### Calculated effective hole mass, effective electron mass and shear modulus for crystals that contain aluminium

Calculations with PBE in VASP supplied the effective hole mass, effective electron mass and shear modulus for the 8 crystals that contain aluminium listed here. These calculations do not reveal whether each crystal can be made in practice. Some of the structures considered here are purely hypothetical.

```
crystal,hole mass (mₑ),electron mass (mₑ),shear modulus (GPa)
AlInAs2 (R3m),0.1,0.03,31.5
Al2GaSb2As (Pm),0.3,0.05,31.8
Al4As3P (P-43m),0.3,0.31,41.6
Al2Ga3As4P (R3m),0.1,0.06,41.8
Al8AsP7 (Cm),0.3,0.32,46.2
Li3Al2GaO6 (C2/m),1.4,0.50,88.3
AlGa2B3P3N3 (P31m),0.4,0.26,116.6
ScAlN2 (R-3m),0.5,0.37,147.1
```

Crystals with a higher shear modulus tend, on the whole, to have a larger effective hole mass as well. One departure from the rule concerns Al2Ga3As4P and Al2GaSb2As. Although Al2Ga3As4P has the higher shear modulus (41.8 GPa, compared with 31.8 GPa), its effective hole mass of 0.1 mₑ is smaller than the 0.3 mₑ of Al2GaSb2As.

The highest shear modulus in the table belongs to ScAlN2 (147.1 GPa), the lowest to AlInAs2 (31.5 GPa). A mean shear modulus of 38.6 GPa is found for the 5 entries that contain arsenic, compared with 117.3 GPa for the rest.